Table of density of states near the Fermi level, formation energy and volume per atom for crystals of space group Cmmm

For 10 crystals of space group Cmmm I have put together the density of states near the Fermi level, formation energy and volume per atom below. None of these numbers are measured. They come from r2SCAN calculations run in the unnamed plane-wave code. The mean atomic mass is not a result of the calculations. It follows directly from the formula.

| crystal | DOS within 0.2 eV of the Fermi level (states/eV per atom) | mean atomic mass (u) | formation energy (eV/atom) | volume per atom (Å³) |
|---|---|---|---|---|
| NbGeO4 | 0.2 | 38.3 | -2.289 | 10.525 |
| ScWO4 | 0.3 | 48.8 | -2.848 | 11.579 |
| YWO4 | 0.4 | 56.1 | -2.818 | 12.976 |
| LaWO4 | 0.4 | 64.5 | -2.686 | 14.446 |
| HfTi2N | 0.4 | 72.1 | -1.125 | 14.824 |
| LaZnNiSi | 0.7 | 72.8 | -0.603 | 18.852 |
| Hf2TiN | 0.6 | 104.7 | -0.903 | 16.382 |
| TaTeO | 0.5 | 108.2 | -1.263 | 18.529 |
| Al3Pt5 | 0.3 | 132.0 | -0.956 | 14.554 |
| NbW | 0.6 | 138.4 | -0.040 | 16.763 |

- Of the crystals in the table, LaZnNiSi has the largest volume per atom (18.852 Å³) and NbGeO4 the smallest volume per atom (10.525 Å³).
- The density of states near the Fermi level and the volume per atom mostly move together in this table, with a higher density of states near the Fermi level usually meaning a larger volume per atom.
- An example that does not fit is YWO4, whose density of states near the Fermi level of 0.4 states/eV per atom is higher than the 0.3 states/eV per atom of Al3Pt5, while its volume per atom, at 12.976 Å³, is smaller than the 14.554 Å³ of Al3Pt5.
- Averaged over the 5 crystals that contain oxygen, the volume per atom is 13.611 Å³. For the remaining crystals the mean is 16.275 Å³.